**Calculated mean nearest-neighbour distance, maximum zone-centre phonon frequency without LO shift and band gap for crystals that contain oxygen**

For 15 crystals that contain oxygen, the mean nearest-neighbour distance, maximum zone-centre phonon frequency without LO shift and band gap were computed at the LDA level in the unnamed code and are listed here.

| crystal | structure | mean nearest-neighbour distance (Å) | max. phonon at Γ, no LO shift (cm⁻¹) | band gap (eV) |
|---|---|---|---|---|
| MoSO6 | P42_12 | 1.675 | 1287 | 0.458 |
| SnSiO4 | P-6m2 | 1.674 | 1198 | 2.894 |
| LuNbSiGeO8 | I-4m2 | 1.747 | 1045 | 3.075 |
| Ba2YNbO6 | Fm-3m | 2.191 | 829 | 3.079 |
| LuTaO4 | Pc | 1.942 | 827 | 3.583 |
| SnO2 | P3_121 | 1.942 | 751 | 1.522 |
| Al3GaO6 | R3 | 1.855 | 736 | 5.135 |
| GaAgO2 | P6_3/mmc | 1.994 | 712 | 0.846 |
| KNbO3 | R3m | 2.071 | 563 | 1.961 |
| SrTiO3 | cubic perovskite | 2.087 | 556 | 1.851 |
| CeO2 | I4_1/amd | 2.207 | 484 | 1.766 |
| CeO2 | fluorite | 2.320 | 447 | 2.019 |
| Bi2SeO2 | I4/mmm | 2.483 | 442 | 0.481 |
| CaO | rock salt | 2.354 | 291 | 3.450 |
| ZnO | rock salt | 2.106 | 246 | 1.110 |

The highest maximum zone-centre phonon frequency without LO shift in the table was found for MoSO6, at 1287 cm⁻¹. The lowest maximum zone-centre phonon frequency without LO shift was that of ZnO, at 246 cm⁻¹. Crystals with a larger mean nearest-neighbour distance mostly had a lower maximum zone-centre phonon frequency without LO shift, though not in every case. Comparing Ba2YNbO6 with GaAgO2 gave an exception. Ba2YNbO6 had a larger mean nearest-neighbour distance, 2.191 Å against 1.994 Å, and still a maximum zone-centre phonon frequency without LO shift that was higher, 829 cm⁻¹ against 712 cm⁻¹.